# A table of crystals that contain silicon: Poisson's ratio, density, minimum direct gap and bulk modulus

Here are 8 crystals that contain silicon, each with its Poisson's ratio, density, minimum direct gap and bulk modulus as calculated using optB88-vdW in CP2K.

| crystal | Poisson's ratio | density (g/cm³) | minimum direct gap (eV) | bulk modulus (GPa) |
|---|---|---|---|---|
| SiO2 (CdI2 type) | 0.27 | 3.6 | 6.015 | 103.94 |
| SiS2 (CdI2 type) | 0.22 | 2.8 | 2.054 | 48.62 |
| SiSeS (P3m1) | 0.24 | 3.8 | 1.460 | 43.31 |
| SiSe2 (CdI2 type) | 0.24 | 4.6 | 1.113 | 38.83 |
| Si11Ge (Pmm2) | 0.20 | 2.6 | 0.879 | 85.67 |
| Si7Ge4Sn3 (Cm) | 0.20 | 4.1 | 0.411 | 61.28 |
| LiInSi (half-Heusler) | 0.18 | 4.0 | 0.244 | 47.62 |
| Si2Ge3Sn (Imm2) | 0.20 | 4.4 | 0.190 | 59.88 |

Of all the crystals here, SiO2 has the highest Poisson's ratio, at 0.27, and LiInSi the lowest Poisson's ratio, at 0.18. As a loose trend, the Poisson's ratio is higher in those crystals whose minimum direct gap is larger.

The trend is not without exceptions. The minimum direct gap of SiS2 is larger than that of SiSe2, 2.054 eV compared with 1.113 eV, but the Poisson's ratio of SiS2 is lower: 0.22 against 0.24. Down the group, in SiO2 0.27, SiS2 0.22, SiSe2 0.24, the Poisson's ratio rises and falls rather than following a steady course.